Each row of the table below is one of 11 point defects in crystals that contain rubidium. The columns give the distance to the site's neighbours and change in volume per atom, which we calculated with MACE-MPA-0 in MACE 0.3.16.

```
crystal,crystal structure,defect,mean distance to neighbours (Å),change in volume (%)
Rb,bcc,"Ba-doped, cell of 32 atoms",4.84,-0.76
RbSn2AsBr2,P-6m2,"Se-doped, cell of 24 atoms",3.27,-0.21
RbNaH2,P4/mmm,"K-doped, cell of 32 atoms",2.69,-1.79
RbKH2,P4/mmm,"Cs-doped, cell of 32 atoms",3.09,2.08
Cs2Rb2BrCl3,Pmm2,"16.7% Te, +0.8% biaxial strain in the (100) plane",3.97,5.40
RbI,rock salt,"Te-doped, cell of 32 atoms",3.59,0.74
RbFe2Bi2,I4/mmm,10% Sb,2.69,-0.86
RbBi2,cubic Laves,25% Cd,3.29,-4.75
Rb2Pd3Se4,Fddd,"Ni-doped, cell of 36 atoms",2.35,-0.80
RbCl,R-3m,"25% Ba, +1% biaxial strain in the (111) plane",3.49,1.38
RbAu3Se2,P-3m1,"Sb-doped, cell of 36 atoms",2.64,3.14
```

The largest distance to the site's neighbours in the table belonged to Ba-doped Rb, with 4.84 Å, and the smallest to Ni-doped Rb2Pd3Se4, with 2.35 Å. We looked for a trend between the distance to the site's neighbours and the change in volume per atom and did not find one in this table. A close look at Se-doped RbSn2AsBr2 and RbBi2 with 25% Cd was useful. Their distance to the site's neighbours was almost equal, 3.27 Å and 3.29 Å, yet the change in volume per atom was -0.21 % for Se-doped RbSn2AsBr2 and -4.75 % for RbBi2 with 25% Cd.